# Computed values of volume per atom and maximum zone-centre phonon frequency without LO shift for crystals that contain antimony

VASP 6.6.1 calculations at the SCAN level were carried out for 6 crystals that contain antimony, and the resulting volume per atom and maximum zone-centre phonon frequency without LO shift are tabulated below.

```json
[
  {"crystal": "Al4SbAs3", "structure": "P-43m", "volume per atom (Å³)": 24.355, "max. phonon at Γ, no LO shift (cm⁻¹)": 395.5},
  {"crystal": "Al2SbAs", "structure": "P-4m2", "volume per atom (Å³)": 25.962, "max. phonon at Γ, no LO shift (cm⁻¹)": 369.0},
  {"crystal": "AlGaSbAs", "structure": "P3m1", "volume per atom (Å³)": 26.061, "max. phonon at Γ, no LO shift (cm⁻¹)": 361.5},
  {"crystal": "InAlSb2", "structure": "P-4m2", "volume per atom (Å³)": 31.849, "max. phonon at Γ, no LO shift (cm⁻¹)": 309.7},
  {"crystal": "BiSb", "structure": "R3m", "volume per atom (Å³)": 32.457, "max. phonon at Γ, no LO shift (cm⁻¹)": 115.5},
  {"crystal": "InSb", "structure": "zinc blende", "volume per atom (Å³)": 34.757, "max. phonon at Γ, no LO shift (cm⁻¹)": 155.2}
]
```

The maximum zone-centre phonon frequency without LO shift is mostly lower where the volume per atom is larger. Against this trend, the maximum zone-centre phonon frequency without LO shift of InSb (155.2 cm⁻¹) is higher than that of BiSb (115.5 cm⁻¹), even though the volume per atom of InSb (34.757 Å³) is larger than that of BiSb (32.457 Å³). When the 3 crystals that contain arsenic are taken separately, their mean volume per atom is 25.459 Å³, against 33.021 Å³ for all others.